**Bulk modulus and Young's modulus of crystals that contain platinum**

This table records the bulk modulus and Young's modulus obtained for 9 crystals that contain platinum. All values were calculated with LDA in GPAW.

| crystal | structure | bulk modulus (GPa) | Young's modulus (GPa) |
|---|---|---|---|
| Li2Pt | P6/mmm | 79.2 | 90.1 |
| LiZnPtSn | F-43m | 118.4 | 80.8 |
| YSc3Pt4Sb4 | P-43m | 128.8 | 155.8 |
| ScPtSb | half-Heusler | 133.2 | 158.6 |
| Al2Pt | antifluorite | 145.1 | 117.2 |
| ScPt | CsCl type | 162.1 | 123.2 |
| AlCuPt | Imm2 | 200.2 | 182.2 |
| InPt3 | Cu3Au type | 244.0 | 209.3 |
| PtW | Pmma | 341.4 | 435.2 |

The highest bulk modulus was found for PtW, at 341.4 GPa. The lowest bulk modulus belonged to Li2Pt, at 79.2 GPa. Crystals with a higher Young's modulus mostly had a higher bulk modulus as well. YSc3Pt4Sb4 and Al2Pt did not follow this tendency. YSc3Pt4Sb4 had the higher Young's modulus of the two (155.8 GPa against 117.2 GPa), but its bulk modulus of 128.8 GPa was lower than the 145.1 GPa of Al2Pt.